I calculated the volume per atom and shear modulus of 16 crystals of space group I-4m2 that contain phosphorus with PBEsol in VASP, and the table below lists the results.

```
crystal   volume per atom (Å³)  shear modulus (GPa)
InB2PN2                  10.66                117.8
GaB2P3                   14.07                101.0
AlB2P3                   14.21                 91.8
AlGa2PN2                 13.49                 77.5
LuScP2O8                 10.97                 76.9
Sc2AsPO8                 11.05                 75.6
InB2P3                   15.31                 71.9
Ga2BP3                   16.96                 68.2
Lu2VPO8                  12.10                 61.8
AlGa2P3                  20.23                 50.6
Ga3As2P                  21.80                 46.4
Ga3SbP2                  22.68                 42.6
Al2In3P5                 23.29                 36.7
In3AsP2                  26.31                 30.4
In5As2P3                 26.50                 29.8
In3SbP2                  28.28                 26.2
```

- Crystals with a larger volume per atom mostly have a lower shear modulus, though not in every case.
- One exception is GaB2P3: its volume per atom is larger than that of LuScP2O8 (14.07 Å³ against 10.97 Å³), yet its shear modulus is higher (101.0 GPa against 76.9 GPa).
- The volume per atom runs from 10.66 Å³ for InB2PN2 up to 28.28 Å³ for In3SbP2.